### Densities of states near the Fermi level, computed for crystals that contain platinum

This table covers 9 crystals that contain platinum. Their densities of states near the Fermi level were calculated with PBE+SOC using GPAW 26.7.0. Structural relaxation preceded these calculations and was done with PBEsol. Only the formula is needed for the mean atomic mass, which is therefore not a result of the calculations.

```
crystal     structure  mean atomic mass (u)  DOS within 0.2 eV of the Fermi level (states/eV per atom)
Pd3PtGe4           Pm                 100.6                                                        0.3
ZrPtGe2        Pmn2_1                 107.9                                                        0.4
Ga3Pt2          P-3m1                 119.9                                                        0.2
Pd2Pt2GeSn       Pmmm                 132.4                                                        0.3
HfPt2Si        P2_1/m                 149.2                                                        0.4
Lu4Ag2AuPt       R-3m                 163.5                                                        0.5
AgPt3            Cmmm                 173.3                                                        0.9
YPt5           P6/mmm                 177.4                                                        0.7
LuPt5          P6/mmm                 191.7                                                        0.7
```

The density of states near the Fermi level and the mean atomic mass mostly rise together in this table. Compared with Pd2Pt2GeSn, ZrPtGe2 has a higher density of states near the Fermi level, 0.4 states/eV per atom against 0.3 states/eV per atom. Even so, its mean atomic mass of 107.9 u is lower than that of Pd2Pt2GeSn, 132.4 u. Among the 3 crystals that contain germanium, the density of states near the Fermi level averages 0.3 states/eV per atom. The remaining crystals average 0.6 states/eV per atom. The density of states near the Fermi level ranges from 0.2 states/eV per atom for Ga3Pt2 to 0.9 states/eV per atom for AgPt3.